What follows is a table of 10 films that contain selenium with their minimum direct gap, electron affinity and ionisation energy, each value calculated with HSE06 in VASP. The crystal structures themselves had been relaxed beforehand with LDA.

```
crystal	crystal structure	film	minimum direct gap (eV)	electron affinity (eV)	ionisation energy (eV)
CuBiSeO(100)	P4/nmm	3.9 Å	1.39	3.039	4.201
Pb5SeS4(100)	I4/mmm	8.3 Å	1.75	3.207	4.847
Ge2SnTe2Se(11-20)	P3m1	8.3 Å	1.01	3.925	4.862
TlSe(101)	I4/mcm	10.3 Å	1.39	4.192	5.313
InTlSe2(101)	I4/mcm	5.1 Å	2.45	3.222	5.670
Bi2Se3(100)	Pnma	5.8 Å	1.78	4.234	5.764
GaCuSe2(110)	I-42d	7.8 Å	2.20	3.568	5.769
Cd3Te2Se(11-20)	P3m1	8.9 Å	2.27	3.576	5.850
ZnSe(110)	zinc blende	7.9 Å	3.14	3.123	6.268
BeSe(110)	zinc blende	3.6 Å	4.97	2.519	6.915
```

The ionisation energy and the minimum direct gap broadly go together here, so that a higher ionisation energy usually comes with a larger minimum direct gap. An example that does not follow the pattern is GaCuSe2(110), whose ionisation energy of 5.769 eV exceeds the 5.670 eV of InTlSe2(101), while the minimum direct gap of GaCuSe2(110) (2.20 eV) is smaller than that of InTlSe2(101) (2.45 eV). BeSe(110) comes out with the largest minimum direct gap in the table (4.97 eV), and Ge2SnTe2Se(11-20) with the smallest minimum direct gap (1.01 eV).